Fermi velocities of crystals of two elements

Calculations with PBEsol in FLEUR MaX-R8.1 gave Fermi velocities for 9 crystals of two elements. The results are listed below. The structures used here come from a relaxation with r2SCAN. That step came first. The mean atomic mass comes from the formula, not from the calculations.

```
crystal	structure	mean Fermi velocity (×10⁵ m/s)	mean atomic mass (u)
VS	WC type	3.5	41.50
Zn2Si	antifluorite	10.1	52.95
GaFe3	Cu3Au type	2.6	59.31
AlSb	I-4m2	11.5	74.37
VMo3	Fm-3m	6.3	84.70
WB	Cmcm	6.6	97.33
La3Mg	Cu3Au type	3.4	110.26
CdTe	rock salt	5.6	120.00
Ta2V	I4/mmm	3.9	137.61
```

The Fermi velocity and the mean atomic mass show no clear relation in this table.